**Computed electron affinity, minimum direct gap and ionisation energy of sheets that contain sulfur**

The following table reports calculated values of the electron affinity, minimum direct gap and ionisation energy for 8 sheets that contain sulfur, obtained at the SCAN level in VASP. The structures had been optimised beforehand with r2SCAN+D3(BJ), a different method from that of the present calculations.

```
crystal	form	electron affinity (eV)	minimum direct gap (eV)	ionisation energy (eV)
Sb2S2O	single layer	3.381	2.17	5.6
In2SeS	single layer	4.322	2.13	6.4
WS2	single layer	3.999	1.93	5.9
HfPt2S6	single layer	4.592	1.89	6.5
W2MoS6	single layer	4.216	1.80	6.0
Zr2PtSnS8	2 layers	5.375	1.41	6.8
Bi2S3	parallel, S over Bi	5.295	1.11	6.4
Bi2Sb2Te5S	2 layers	4.537	0.56	5.1
```

The highest ionisation energy in the set belongs to Zr2PtSnS8 (6.8 eV), and the lowest to Bi2Sb2Te5S (5.1 eV). Taken together, the entries show the ionisation energy growing with the electron affinity in most cases, so that a larger electron affinity mostly goes with a higher ionisation energy.

A counterexample is provided by Bi2Sb2Te5S, whose electron affinity is larger than that of WS2 (4.537 eV against 3.999 eV) while its ionisation energy is lower (5.1 eV against 5.9 eV). HfPt2S6 and Bi2Sb2Te5S have nearly the same electron affinity, 4.592 eV and 4.537 eV, but clearly different ionisation energies, 6.5 eV and 5.1 eV.